# Lead-doped crystals: density of states near the Fermi level, distance to the site's neighbours and maximum atomic spin moment

For this table we took 8 lead-doped crystals and ran r2SCAN calculations in the unnamed code to get their density of states near the Fermi level, distance to the site's neighbours and maximum atomic spin moment.

| crystal | crystal structure | defect | DOS within 0.4 eV of the Fermi level (states/eV per atom) | mean distance to neighbours (Å) | max. spin moment of an atom (μB) |
|---|---|---|---|---|---|
| VO2 | P4_2/mnm | Pb-doped, cell of 24 atoms | 0.349 | 2.1524 | 1.1 |
| Sr2RuSnO6 | I4/m | Pb-doped, cell of 40 atoms | 0.207 | 2.2003 | 1.1 |
| TiTaO4 | I4_1md | Pb-doped, cell of 36 atoms | 0.178 | 2.3459 | 0.6 |
| MnGaCo2 | Heusler | Pb-doped, cell of 32 atoms | 0.787 | 2.5731 | 3.2 |
| Al2GaCo3 | P4/mmm | Pb-doped, cell of 24 atoms | 0.426 | 2.5770 | 0.7 |
| MnCo2Sn | Heusler | Pb-doped, cell of 32 atoms | 0.571 | 2.6153 | 3.5 |
| Fe6Ge2B | P-62m | Pb-doped, cell of 27 atoms | 0.471 | 2.6387 | 2.6 |
| Al2CoAg | P4/mmm | Pb-doped, cell of 32 atoms | 0.241 | 2.6564 | 0.8 |

There was a rough trend: a larger maximum atomic spin moment tended to come with a higher density of states near the Fermi level. One exception was Pb-doped Sr2RuSnO6 against Pb-doped Al2GaCo3. Pb-doped Sr2RuSnO6 had the larger maximum atomic spin moment (1.1 μB against 0.7 μB), yet its density of states near the Fermi level was lower, 0.207 states/eV per atom against 0.426 states/eV per atom. When we split the table, the 3 crystals that contain oxygen averaged a density of states near the Fermi level of 0.245 states/eV per atom and the rest one of 0.499 states/eV per atom.